### Computed minimum direct gap and electron affinity, films with (001) faces

Below are minimum direct gap and electron affinity for 11 films with (001) faces. All values come from PBE calculations run in Quantum ESPRESSO 7.5.

\begin{tabular}{lrrrr}
\hline
crystal & crystal structure & film & minimum direct gap (eV) & electron affinity (eV) \\
\hline
Co2SbAsS2(001) & P2\_1 & 17.2 Å & 0.40 & 4.50 \\
BiS2(001) & C2/m & 22.0 Å & 1.38 & 3.87 \\
ZnSnO3(001) & C2/m & 6.0 Å & 1.90 & 5.72 \\
GeO2(001) & Pa-3 & 9.5 Å & 2.02 & 5.51 \\
CsI3(001) & Pnma & 5.2 Å & 2.10 & 4.03 \\
SrS(001) & – & 12 Å, Sr at the surface & 2.56 & 2.01 \\
Ga2Ge2O7(001) & C2/c & 4.6 Å & 2.73 & 4.15 \\
RbH(001) & rock salt & 15.1 Å & 2.97 & 0.74 \\
MgS(001) & rock salt & 13.1 Å & 3.09 & 2.81 \\
NaH(001) & rock salt & 16.8 Å & 3.83 & 0.93 \\
CsClO4(001) & F-43m & 16.2 Å & 5.27 & 1.74 \\
\hline
\end{tabular}

CsClO4(001) has the largest minimum direct gap in the table (5.27 eV), and Co2SbAsS2(001) has the smallest minimum direct gap (0.40 eV). Crystals with larger minimum direct gaps mostly have smaller electron affinities. ZnSnO3(001) and Co2SbAsS2(001) go against this. ZnSnO3(001) has the larger minimum direct gap (1.90 eV against 0.40 eV), yet its electron affinity, 5.72 eV, is larger than that of Co2SbAsS2(001), 4.50 eV.